# Oxygen vacancies: maximum shift of a host atom and outward shift of the neighbours

Here we collect the maximum shift of a host atom and outward shift of the neighbours of 11 oxygen vacancies. The values come from calculations with PBE, run in VASP.

| crystal | crystal structure | defect | max. shift of a host atom (Å) | mean outward shift of neighbours (Å) |
|---|---|---|---|---|
| Ta2O5 | Pbam | O vacancy (site 3 of 3), cell of 27 atoms | 0.48 | -0.24 |
| SiGeO4 | P2_1/c | O vacancy (next to 1 Ge and 2 Si), cell of 35 atoms | 0.31 | -0.02 |
| Li2NbMn3O8 | C2/m | O vacancy (next to 1 Li and 3 Mn), cell of 27 atoms | 0.68 | 0.22 |
| BaSrHf2O6 | P4/mmm | O vacancy (site 2 of 2), cell of 29 atoms | 0.18 | 0.01 |
| ZrTi2Pb3O9 | Pmm2 | O vacancy (site 4 of 6), cell of 29 atoms | 0.22 | 0.11 |
| K3TaNb2O9 | P4mm | O vacancy (site 5 of 6), cell of 29 atoms | 0.12 | 0.07 |
| BaSrTi2O6 | P4mm | O vacancy (site 1 of 4), cell of 29 atoms | 0.15 | 0.13 |
| CaPtO3 | Cmcm | O vacancy (4-fold site), cell of 29 atoms | 0.16 | -0.06 |
| TiRuO4 | P-42_1m | O vacancy (next to 2 Ru and 1 Ti), cell of 23 atoms | 0.30 | 0.21 |
| Hf3NbO8 | Pmm2 | O vacancy (site 6 of 6), cell of 23 atoms | 0.11 | -0.09 |
| AlGaO3 | R32 | O vacancy (site 2 of 2), cell of 39 atoms | 0.34 | -0.10 |

- The maximum shift of a host atom and the outward shift of the neighbours appear unrelated in this table.
- Among these crystals, 3 contain titanium. Their mean outward shift of the neighbours is 0.15 Å. For the rest it is -0.03 Å.
- The outward shift of the neighbours ranges from -0.24 Å for the O vacancy in Ta2O5 to 0.22 Å for the O vacancy in Li2NbMn3O8.